The table below holds the elastic constant C13, elastic constant C44 and volume per atom of 9 crystals that contain rhodium, obtained from r2SCAN calculations performed in the unnamed plane-wave code.

```
crystal            C13 (GPa)  C44 (GPa)  volume per atom (Å³)
RhPb (NiAs type)        99.1       78.5                 20.61
Ta2Al5Rh (P4/mmm)       99.5       95.2                 15.59
Al5RhMo2 (P4/mmm)      112.3       95.9                 14.82
TiTaAlRh (P4mm)        118.3      110.2                 15.77
Al5RhWMo (P4/mmm)      121.8      100.6                 14.80
Ti3Co4Rh (R-3m)        134.2       56.7                 12.46
Al3NiPtRh (P4mm)       179.3      114.4                 13.13
GaRh5P (P4/mmm)        195.0       95.3                 13.93
Pt2RhIr (P3m1)         201.7       60.9                 14.68
```

The volume per atom spans from 12.46 Å³ for Ti3Co4Rh to 20.61 Å³ for RhPb. Crystals with a larger volume per atom tend to have a lower elastic constant C13. Compared with Ti3Co4Rh, Pt2RhIr has a larger volume per atom, 14.68 Å³ against 12.46 Å³, and nevertheless a higher elastic constant C13, 201.7 GPa against 134.2 GPa. A nearly equal volume per atom does not imply a similar elastic constant C13: Al5RhWMo and Pt2RhIr show 14.80 Å³ and 14.68 Å³, but 121.8 GPa and 201.7 GPa.